### Crystals of space group P-6m2: density, volume per atom and formation energy

Listed below are the density, volume per atom and formation energy of 12 crystals of space group P-6m2, as calculated with PBE in CP2K. Of the listed quantities, only the mean atomic mass is not a calculated result, since the formula fixes it.

| crystal | density (g/cm³) | mean atomic mass (u) | volume per atom (Å³) | formation energy (eV/atom) |
|---|---|---|---|---|
| InCuPCl | 4.194 | 61 | 24.23 | 0.052 |
| Na2SnPbO4 | 5.359 | 54 | 16.88 | −1.214 |
| GaSb2P3 | 4.300 | 68 | 26.14 | 0.232 |
| AlW2N3 | 12.091 | 73 | 10.00 | −0.407 |
| ZnIn2PbO6 | 7.160 | 60 | 13.87 | −1.083 |
| Cd3Sn3B2C2 | 6.561 | 74 | 18.70 | 0.993 |
| AlSb2P3 | 3.885 | 61 | 25.89 | 0.151 |
| TaV2MoP4 | 7.257 | 63 | 14.38 | −0.831 |
| LuMg6Hf | 4.448 | 62 | 23.30 | 0.078 |
| WMoC2 | 12.051 | 76 | 10.47 | −0.220 |
| Ti2TaSiC2 | 7.383 | 55 | 12.33 | −0.814 |
| ZrTiN2 | 6.333 | 42 | 10.95 | −1.662 |

Across the table, a lower density is mostly found in crystals whose volume per atom is larger. Against this tendency, TaV2MoP4 has a larger volume per atom than ZrTiN2 (14.38 Å³ against 10.95 Å³) but a higher density (7.257 g/cm³ against 6.333 g/cm³). TaV2MoP4 is the denser of the two even though its volume per atom is larger. The reason is that its atoms are heavier on average, with a mean atomic mass of 63 u against 42 u for ZrTiN2. The 4 crystals that contain phosphorus have a mean density of 4.909 g/cm³. For the others, the mean is 7.673 g/cm³.